# Change in volume per atom, density of states near the Fermi level and distance to the site's neighbours for point defects in crystals that contain germanium: calculated values

For 11 point defects in crystals that contain germanium, we calculated change in volume per atom, density of states near the Fermi level and distance to the site's neighbours with HSE06 as implemented in the unnamed plane-wave code, and the results are collected below.

```
crystal     crystal structure                      defect  change in volume (%)  DOS within 0.4 eV of the Fermi level (states/eV per atom)  mean distance to neighbours (Å)
Si2Ge9C                  P3m1  Sn-doped, cell of 36 atoms                 1.813                                                       0.06                            2.567
BeCu2GeSe4              I-42m   P-doped, cell of 32 atoms                -1.011                                                       0.17                            2.235
Pt2Ge                    P31m  Zn-doped, cell of 54 atoms                -0.064                                                       0.21                            2.593
BaMgAgGe2               I-4m2  Si-doped, cell of 25 atoms                -0.499                                                       0.24                            2.671
BaMg2Ge2               I4/mmm  Pb-doped, cell of 25 atoms                 2.053                                                       0.30                            2.959
Hf2Ge                  I4/mcm  Al-doped, cell of 24 atoms                 0.641                                                       0.34                            2.803
Sc4Ge3                  I-43d                    16.7% Sn                 3.081                                                       0.39                            2.958
Mo3Ge                   Pm-3n                     4.17% W                 0.102                                                       0.40                            2.855
Nb5Ge3B              P6_3/mcm                    16.7% Sb                 2.358                                                       0.41                            2.954
Zr5Ge3               P6_3/mcm  Ta-doped, cell of 32 atoms                -0.883                                                       0.42                            3.216
V3Ge                    Pm-3n                    4.17% Mo                 0.437                                                       0.84                            2.761
```

At one end of the density of states near the Fermi level range we find V3Ge with 4.17% Mo with 0.84 states/eV per atom, and at the other end Sn-doped Si2Ge9C with 0.06 states/eV per atom. If you compare crystals two at a time, the one with the higher density of states near the Fermi level mostly also has the larger distance to the site's neighbours. The tendency does not hold for V3Ge with 4.17% Mo and Pb-doped BaMg2Ge2. The density of states near the Fermi level is 0.84 states/eV per atom for V3Ge with 4.17% Mo and 0.30 states/eV per atom for Pb-doped BaMg2Ge2, while the distance to the site's neighbours is 2.761 Å and 2.959 Å respectively, so the distance to the site's neighbours of V3Ge with 4.17% Mo is smaller.